Listed here are 7 crystals of space group R-3m that contain selenium with their elastic constant C33, transverse speed of sound and density. The values were calculated with PET-OMat-S, using UPET.

| crystal | C33 (GPa) | transverse speed of sound (km/s) | density (g/cm³) |
|---|---|---|---|
| K4SeS | 27.64 | 1.985 | 2.0 |
| Pb8Te4SeS3 | 56.79 | 1.667 | 7.7 |
| Pt4GeSe5 | 114.30 | 1.642 | 10.9 |
| HgAsSe2 | 72.49 | 1.254 | 7.5 |
| LaTlSe2 | 49.04 | 1.704 | 6.4 |
| ScTlSe2 | 78.63 | 1.945 | 6.4 |
| YTlSe2 | 70.18 | 1.906 | 6.3 |

In this table the highest density belongs to Pt4GeSe5 (10.9 g/cm³) and the lowest to K4SeS (2.0 g/cm³). As a rule, though not without exceptions, the crystals whose transverse speed of sound is higher have the lower density.

Compared with HgAsSe2, Pb8Te4SeS3 has the higher transverse speed of sound (1.667 km/s against 1.254 km/s) and yet the higher density (7.7 g/cm³ against 7.5 g/cm³). For ScTlSe2 6.4 g/cm³, YTlSe2 6.3 g/cm³, LaTlSe2 6.4 g/cm³, where one element moves down its group, the density shows no consistent trend.